## Effective hole mass and effective electron mass of crystals of space group Pm-3m

For 10 crystals of space group Pm-3m we have calculated the effective hole mass and effective electron mass with LDA, using SIESTA 5.4.2, and the results are collected in the following table.

| crystal | hole mass (mₑ) | electron mass (mₑ) |
|---|---|---|
| CaMg3Se4 | 0.31 | 0.27 |
| Mg3PH3 | 0.67 | 0.27 |
| Mg3SbH3 | 0.57 | 0.22 |
| Mg3AsH3 | 0.63 | 0.24 |
| BaSr3Cl8 | 0.96 | 0.37 |
| Na4H3Cl | 1.20 | 0.44 |
| Ba3SrF8 | 2.94 | 0.56 |
| Mg3H3N | 1.39 | 0.32 |
| Ca3SnTe4 | 0.05 | 0.08 |
| Ba3SrTe4 | 0.32 | 0.29 |

On the whole, crystals with a larger effective hole mass also tend to have a larger effective electron mass, although the trend is not without exceptions. Looking closely, Mg3SbH3 and CaMg3Se4 do not fit the pattern. The effective hole mass is 0.57 mₑ for Mg3SbH3 and 0.31 mₑ for CaMg3Se4, while the effective electron mass is 0.22 mₑ for Mg3SbH3 and 0.27 mₑ for CaMg3Se4, so the effective electron mass of Mg3SbH3 is smaller. Along Mg3PH3 0.67 mₑ, Mg3AsH3 0.63 mₑ, Mg3SbH3 0.57 mₑ, where only one element changes and it descends its group, the effective hole mass decreases at every step. Splitting the table into the 3 crystals that contain strontium and those that do not, we find mean values of the effective hole mass of 1.41 mₑ and 0.69 mₑ respectively. Of the crystals in the table, Ba3SrF8 has the largest effective hole mass, 2.94 mₑ, and Ca3SnTe4 the smallest, 0.05 mₑ.